# A look at the band gap, ionisation energy and electron affinity of films with (100) faces that contain oxygen

I ran PBE calculations in SIESTA for 15 films with (100) faces that contain oxygen, and the table collects the resulting band gap, ionisation energy and electron affinity. The atomic positions and cells had been relaxed with PBEsol before I ran these calculations.

```
crystal         crystal structure                     film  band gap (eV)  ionisation energy (eV)  electron affinity (eV)
CsCNO(100)                   Pnma                    3.9 Å            5.3                     5.7                   0.489
KLaHf2O6(100)               I-42m                   11.4 Å            3.8                     5.7                   1.855
Sc2O3(100)                   C2/m                   22.6 Å            3.8                     6.3                   2.546
BaSrHf2O6(100)              I-42m                    8.7 Å            3.7                     5.5                   1.854
SrCaTi2O6(100)              I-42m                    5.4 Å            3.3                     5.4                   2.116
AlGaO3(100)                  C2/m                   11.7 Å            3.1                     6.8                   3.668
Sr2HfTiO6(100)               I4/m                    8.4 Å            3.0                     5.9                   2.888
SiGeO4(100)                  Cmmm                   12.1 Å            2.7                     8.0                   5.282
YNbO4(100)                   P2_1                   15.3 Å            2.6                     6.6                   3.949
ScGa2InO6(100)                  –  13 Å, Sc at the surface            2.4                     6.3                   3.928
GaInO3(100)                  C2/m                    6.4 Å            2.0                     6.7                   4.696
MgZn4O5(100)                  I-4                   14.4 Å            1.2                     5.8                   4.526
HfSnO4(100)                  Cmmm                   10.2 Å            1.1                     7.2                   6.122
ZrGeO4(100)                  Cmmm                   13.1 Å            1.0                     7.5                   6.502
Mg4ZnO5(100)                 C2/m                   17.2 Å            0.2                     4.0                   3.755
```

CsCNO(100) has the largest band gap here (5.3 eV), while Mg4ZnO5(100) sits at the other end with 0.2 eV. I see a general tendency for the band gap to be smaller when the electron affinity is larger. It is a tendency, not a law. The rule does not hold for SiGeO4(100) compared with Mg4ZnO5(100). Its electron affinity is larger (5.282 eV versus 3.755 eV), but its band gap is larger (2.7 eV versus 0.2 eV).